**Volumes per atom across a set of crystals that contain oxygen**

Using PBEsol calculations run in VASP, the volumes per atom were determined for 11 crystals that contain oxygen. The results are shown below. The mean atomic mass given in the table is not a calculated result but follows directly from the chemical formula.

| crystal | structure | volume per atom (Å³) | mean atomic mass (u) |
|---|---|---|---|
| Zn3SnO | Pm-3m | 15.5 | 66.2 |
| Ca3SnO | Pm-3m | 21.8 | 51.0 |
| CaIrO3 | Cmcm | 11.2 | 56.1 |
| SnSiO4 | Cmmm | 9.9 | 35.1 |
| Be2PbO3 | P-3m1 | 9.3 | 45.5 |
| Ta4O | P4/mmm | 15.2 | 148.0 |
| LaRuAsO | P4/nmm | 17.6 | 82.7 |
| AlGaO3 | R32 | 9.1 | 28.9 |
| Na2HfO3 | P-3m1 | 13.7 | 45.4 |
| Cu2O3 | P4/mmm | 11.1 | 35.0 |
| TiO2 | fluorite | 9.1 | 26.6 |

The volume per atom and the mean atomic mass broadly rise together. Where the volume per atom is larger, the mean atomic mass is usually higher too. The trend does not hold for every pair. For Ca3SnO the volume per atom is 21.8 Å³, larger than the 15.2 Å³ of Ta4O, but the mean atomic mass of Ca3SnO is 51.0 u, which is lower than the 148.0 u found for Ta4O. Zn3SnO and Ta4O have almost the same volume per atom, 15.5 Å³ and 15.2 Å³, yet their values of the mean atomic mass differ clearly, at 66.2 u and 148.0 u. For the 3 crystals that contain tin, the volume per atom averages 15.7 Å³. The remaining entries average 12.0 Å³.